Bulk modulus, formation energy, band gap and maximum zone-centre phonon frequency without LO shift across crystals that contain gallium

Below are 16 crystals that contain gallium with their bulk modulus, formation energy, band gap and maximum zone-centre phonon frequency without LO shift, calculated with LDA using VASP 6.6.1. Expect LDA band gaps to be on the small side compared with measured values.

| crystal | structure | bulk modulus (GPa) | formation energy (eV/atom) | band gap (eV) | max. phonon at Γ, no LO shift (cm⁻¹) |
|---|---|---|---|---|---|
| YGaN2 | P3m1 | 137.4 | −1.116 | 1.0 | 650.72 |
| Al2Ga2InAs5 | Imm2 | 71.6 | −0.342 | 0.7 | 380.13 |
| GaInAg2Te4 | Fmm2 | 51.9 | −0.192 | 0.0 | 210.61 |
| AlGaIn4As6 | P3m1 | 63.7 | −0.243 | 0.0 | 357.18 |
| Ga2InSb3 | I-4m2 | 52.2 | −0.093 | 0.0 | 212.55 |
| GaB2SbAs2 | P3m1 | 101.7 | 0.165 | 0.2 | 644.28 |
| GaInSbAs | P3m1 | 57.6 | −0.158 | 0.0 | 243.83 |
| YScGaN3 | P3m1 | 208.7 | −1.509 | 0.7 | 624.98 |
| Ga3SbAsP | P3m1 | 70.3 | −0.228 | 0.0 | 349.79 |
| GaInSb2 | P3m1 | 49.9 | −0.072 | 0.0 | 213.92 |
| Al2GaSbP2 | P3m1 | 72.5 | −0.304 | 0.0 | 438.93 |
| AlGa3SbP3 | Pmm2 | 79.1 | −0.311 | 0.7 | 419.79 |
| Al2GaSbAs2 | P3m1 | 65.7 | −0.268 | 0.0 | 370.31 |
| Ga3AsP2 | P3m1 | 84.6 | −0.375 | 1.2 | 373.17 |
| Mg2GaAgTe4 | I-42m | 45.5 | −0.509 | 1.2 | 268.82 |
| ScGaN2 | P4/mmm | 223.7 | −1.243 | 0.0 | 569.64 |

The highest bulk modulus belongs to ScGaN2 (223.7 GPa), the lowest bulk modulus to Mg2GaAgTe4 (45.5 GPa). Crystals with a higher maximum zone-centre phonon frequency without LO shift tend to have a higher bulk modulus as well. Mg2GaAgTe4 and Ga2InSb3 are an exception. Mg2GaAgTe4 has a higher maximum zone-centre phonon frequency without LO shift than Ga2InSb3 (268.82 cm⁻¹ and 212.55 cm⁻¹), but a lower bulk modulus (45.5 GPa and 52.2 GPa). The mean bulk modulus is 189.9 GPa among the 3 crystals that contain nitrogen and 66.6 GPa among the others.